# Poisson's ratio and elastic constant C12 for a set of crystals that contain nitrogen

This table holds the Poisson's ratio and elastic constant C12 of 19 crystals that contain nitrogen. All values were computed in the unnamed code at the r2SCAN level.

| crystal | Poisson's ratio | C12 (GPa) |
|---|---|---|
| Lu3InN4 (I4/mmm) | 0.209 | 94.95 |
| ZrHf2CN2 (P3m1) | 0.215 | 130.67 |
| Ti2VCN2 (I4/mmm) | 0.219 | 205.57 |
| Y3MgN (Pm-3m) | 0.222 | 47.64 |
| TiMoN2 (P6_3/mmc) | 0.230 | 195.13 |
| VWN2 (P-6m2) | 0.234 | 176.12 |
| AlN (zinc blende) | 0.240 | 161.57 |
| Ti2MoCN2 (I4/mmm) | 0.247 | 240.19 |
| NbMoCN (P3m1) | 0.249 | 231.16 |
| ZrN (NiAs type) | 0.253 | 147.62 |
| ZrHf3N4 (Pm-3m) | 0.253 | 119.58 |
| ScInN2 (R-3m) | 0.255 | 114.66 |
| Ta2WN3 (R32) | 0.256 | 209.25 |
| Al5GaP3N3 (P3m1) | 0.266 | 70.95 |
| Zr3InN4 (Pm-3m) | 0.274 | 115.57 |
| Y3AlN4 (R-3m) | 0.278 | 137.98 |
| ZrZnN2 (P3m1) | 0.300 | 137.12 |
| AlIn3As3N (P3m1) | 0.309 | 52.17 |
| Zr3N4 (I-43d) | 0.410 | 120.68 |

The highest Poisson's ratio in the set belongs to Zr3N4 at 0.410, the lowest to Lu3InN4 at 0.209. There is no clear connection here between the Poisson's ratio and the elastic constant C12. A similar Poisson's ratio does not mean a similar elastic constant C12: NbMoCN and ZrHf3N4 have Poisson's ratios of 0.249 and 0.253 but elastic constants C12 of 231.16 GPa and 119.58 GPa.